Calculated values of shear modulus and Grüneisen parameter follow for 11 crystals of space group P-43m that contain nitrogen. Method: PBEsol. Program: VASP. Unlike the other columns, mean atomic mass follows from the formula alone.

```
crystal,shear modulus (GPa),mean atomic mass (u),Grüneisen parameter at 300 K
In4As3N,25.30,87.26,0.607
Ga4PN3,81.56,43.99,0.927
Li4Zn4PN3,58.76,30.19,1.865
AlB3N4,242.24,14.43,0.938
In4PN3,41.72,66.53,0.778
GaB3N4,239.88,19.77,0.981
Ga3BN4,138.23,34.50,0.953
Ga4P3N,57.86,48.23,0.763
In3BN4,79.79,51.41,0.962
In4P3N,32.58,70.78,0.613
In4AsN3,36.49,72.03,0.818
```

At the top of the range in shear modulus stands AlB3N4, with 242.24 GPa. At the bottom stands In4As3N, with 25.30 GPa. Crystals with a higher shear modulus mostly have a lower mean atomic mass. Not every pair follows the tendency. Ga4PN3 has a higher shear modulus than Li4Zn4PN3 (81.56 GPa and 58.76 GPa), but its mean atomic mass is higher (43.99 u and 30.19 u). Mean shear modulus: 175.03 GPa for the 4 crystals that contain boron, 47.75 GPa for the rest.